Point defects in crystals that contain antimony, change in volume per atom and distance to the site's neighbours

Calculated change in volume per atom and distance to the site's neighbours for 14 point defects in crystals that contain antimony (r2SCAN, the unnamed code).

```
crystal       crystal structure                      defect  change in volume (%)  mean distance to neighbours (Å)
GaIn2SbAs2                 P3m1  Ge-doped, cell of 36 atoms                  0.70                           2.6647
In3SbAs2                     Pm  Te-doped, cell of 24 atoms                  1.42                           2.9196
LaPd2Sb2                 P4/nmm                    12.5% Pb                  0.58                           2.7647
In6SbAsP4                  C222  Cd-doped, cell of 24 atoms                 -0.32                           2.6412
Al6Sb3As2P                 P3m1  Si-doped, cell of 48 atoms                 -1.22                           2.4236
Al2Ga4Sb5As                P3m1  Bi-doped, cell of 48 atoms                  0.41                           2.7018
TaGa2SbO8                  Cmmm  Sn-doped, cell of 48 atoms                  1.71                           2.0499
Pa3Sb4                    I-43d  La-doped, cell of 28 atoms                  1.34                           3.2542
InSb                zinc blende  Sr-doped, cell of 32 atoms                  2.33                           3.1463
La2Zn2SbAsO2               P4mm  Al-doped, cell of 32 atoms                  0.31                           2.8100
Mg6GaSb                    Pmm2  Sn-doped, cell of 32 atoms                 -0.23                           3.1332
Ga4SbAsP2                   R3m  Se-doped, cell of 32 atoms                  1.39                           2.5656
Mg6CuSb                    Amm2                    4.17% In                  0.05                           3.1263
CaZn2Sb2                  P-3m1  Al-doped, cell of 30 atoms                  0.54                           2.6993
```

Sr-doped InSb has the largest change in volume per atom, at 2.33 %. Si-doped Al6Sb3As2P has the smallest, at -1.22 %. Sorting by distance to the site's neighbours does not put the change in volume per atom in any recognisable order. Sr-doped InSb and Mg6CuSb with 4.17% In have nearly the same distance to the site's neighbours (3.1463 Å and 3.1263 Å) but clearly different changes in volume per atom (2.33 % and 0.05 %).